For 9 crystals of space group P3m1 that contain sulfur, we calculated the basal-plane lattice thermal conductivity at 300 K, lattice parameter a and minimum direct gap using r2SCAN as implemented in the unnamed plane-wave code, and the results are collected here.

```
crystal	basal-plane lattice thermal conductivity at 300 K (W/(m K))	a (Å)	minimum direct gap (eV)
MgZn3S4	20.31	3.854	2.864
MgZn5Se2S4	15.01	3.904	2.225
MgZn3SeS3	14.97	3.905	2.238
Zn5CdSe2S4	10.33	3.924	1.916
Zn5HgSe2S4	3.82	3.927	1.316
Mg3Zn3Se2S4	14.52	3.979	2.339
Zn3Cd3Se2S4	8.70	4.038	1.664
Cd2SeS	7.53	4.249	1.216
Cd3Se2S	6.74	4.281	1.122
```

The minimum direct gap and the basal-plane lattice thermal conductivity at 300 K broadly rise together: where the minimum direct gap is larger, the basal-plane lattice thermal conductivity at 300 K is mostly higher. The trend does not hold for Mg3Zn3Se2S4 and MgZn5Se2S4. Although Mg3Zn3Se2S4 has the larger minimum direct gap (2.339 eV versus 2.225 eV), its basal-plane lattice thermal conductivity at 300 K of 14.52 W/(m K) is lower than the 15.01 W/(m K) of MgZn5Se2S4. The mean minimum direct gap comes to 2.417 eV across the 4 crystals that contain magnesium, and to 1.447 eV across the others. At the two ends of the minimum direct gap range sit MgZn3S4, with 2.864 eV, and Cd3Se2S, with 1.122 eV.